Listed below are the formation energy, shear modulus and bulk modulus of 19 crystals that contain fluorine. All values were calculated with SevenNet-l3i5 using SevenNet 0.13.0.

| crystal | structure | formation energy (eV/atom) | shear modulus (GPa) | bulk modulus (GPa) |
|---|---|---|---|---|
| Sc2Pb3O5F2 | I4/mmm | -2.40 | 28.93 | 74.4 |
| Y3AlF12 | Im-3m | -3.94 | 30.35 | 81.2 |
| LaLuF6 | P2/m | -4.13 | 31.48 | 80.6 |
| KBiF4 | Cmmm | -2.59 | 10.72 | 26.8 |
| Cs4PtIrF12 | P-3m1 | -2.23 | 5.43 | 15.5 |
| RbBiF4 | R-3m | -2.63 | 18.38 | 42.2 |
| NaLi2F3 | Immm | -2.86 | 32.47 | 54.3 |
| CdPbF4 | P4/mmm | -2.32 | 20.85 | 76.0 |
| Ge2OF5 | C2/m | -2.18 | 31.21 | 72.6 |
| MgZnF4 | P-42_1m | -2.96 | 41.05 | 93.9 |
| MgHgF4 | Cmmm | -2.46 | 17.07 | 74.0 |
| Mg3ZnF8 | Imm2 | -3.27 | 45.60 | 89.8 |
| Mg2SnPF3 | P4/mmm | -1.88 | 31.83 | 63.7 |
| Cs2RbF3 | I4/mmm | -2.68 | 10.95 | 20.4 |
| BaHF | half-Heusler | -2.20 | 21.89 | 38.2 |
| Cs2CaHgF6 | Fm-3m | -2.76 | 16.85 | 45.4 |
| LiScF4 | R-3m | -3.55 | 29.08 | 61.7 |
| YAgF4 | R-3m | -3.08 | 19.03 | 66.8 |
| LuYF6 | P2/m | -4.14 | 43.36 | 90.4 |

Among the crystals listed, the bulk modulus is highest for MgZnF4 at 93.9 GPa and lowest for Cs4PtIrF12 at 15.5 GPa. A tendency is seen for the shear modulus to be higher in crystals whose bulk modulus is higher. This does not hold for CdPbF4 and NaLi2F3. The bulk modulus of CdPbF4 is higher, 76.0 GPa against 54.3 GPa, while its shear modulus is lower, 20.85 GPa against 32.47 GPa. The mean bulk modulus is 27.1 GPa for the 3 crystals that contain caesium and 67.9 GPa for all others in the table.